Calculated values of shortest interatomic distance, band gap and volume per atom for crystals of two elements

The following table collects the calculated shortest interatomic distance, band gap and volume per atom of 10 crystals of two elements. The calculations were carried out in the unnamed code at the PBE+D3(BJ) level.

```
crystal               shortest distance (Å)  band gap (eV)  volume per atom (Å³)
BiTe (P-3m1)                          3.059            0.1                 33.78
CdTe (rock salt)                      3.012            0.0                 27.32
Sb2Te3 (tetradymite)                  3.005            0.1                 31.49
Bi2Se3 (tetradymite)                  2.863            0.2                 28.21
PtTe2 (P-3m1)                         2.706            0.0                 24.17
GeSe (GeS type)                       2.584            0.7                 23.54
PtSe2 (2H-MoS2 type)                  2.563            0.0                 20.18
SiS2 (2H-MoS2 type)                   2.357            0.0                 17.50
Ta2C (P4/nmm)                         2.311            0.0                 13.17
Ta2N (P-3m1)                          2.167            0.0                 13.24
```

With respect to the shortest interatomic distance, the extremes are BiTe at 3.059 Å and Ta2N at 2.167 Å. The volume per atom and the shortest interatomic distance tend to rise together across the table. An exception is Sb2Te3 compared with CdTe. Although Sb2Te3 has the larger volume per atom, 31.49 Å³ against 27.32 Å³, its shortest interatomic distance of 3.005 Å is smaller than the 3.012 Å of CdTe. Of the crystals listed, 4 contain tellurium. Their mean shortest interatomic distance is 2.946 Å, while that of the others is 2.474 Å.